## Computed ionisation energy, electron affinity and band gap of some films that contain oxygen

Here we compare 10 films that contain oxygen by their ionisation energy, electron affinity and band gap. The values are not measured but calculated, with WC in Quantum ESPRESSO. The crystal structures had been relaxed beforehand with another method, PBE.

| crystal | crystal structure | film | ionisation energy (eV) | electron affinity (eV) | band gap (eV) |
|---|---|---|---|---|---|
| NaLuO2(001) | I4_1/amd | 10.1 Å | 4.37 | 1.379 | 2.993 |
| MgO(001) | rock salt | 17.0 Å | 5.26 | 1.596 | 3.659 |
| Y2Si2O7(110) | – | 11 Å, O at the surface | 6.32 | 2.098 | 4.223 |
| Lu2O3(0001) | – | 12 Å, O at the surface | 6.65 | 2.827 | 3.828 |
| ZrTiO4(010) | P2_12_12 | 10.3 Å | 6.72 | 3.800 | 2.923 |
| AlPO4(001) | P2_1 | 9.0 Å | 7.84 | 4.107 | 3.732 |
| TiO2(110) | I4_1/amd | 5.4 Å | 7.27 | 4.440 | 2.828 |
| TiSiO4(100) | Cmmm | 6.3 Å | 7.80 | 4.715 | 3.089 |
| ZnCdO2(11-20) | P3m1 | 6.9 Å | 5.87 | 4.993 | 0.881 |
| GeO2(100) | rutile | 8.9 Å | 8.37 | 6.497 | 1.874 |

By and large, electron affinity and ionisation energy rise together in this table, with a larger electron affinity usually meaning a higher ionisation energy. The tendency has exceptions. One is ZnCdO2(11-20), which has a larger electron affinity than ZrTiO4(010) (4.993 eV against 3.800 eV) but an ionisation energy of 5.87 eV, lower than the 6.72 eV of ZrTiO4(010).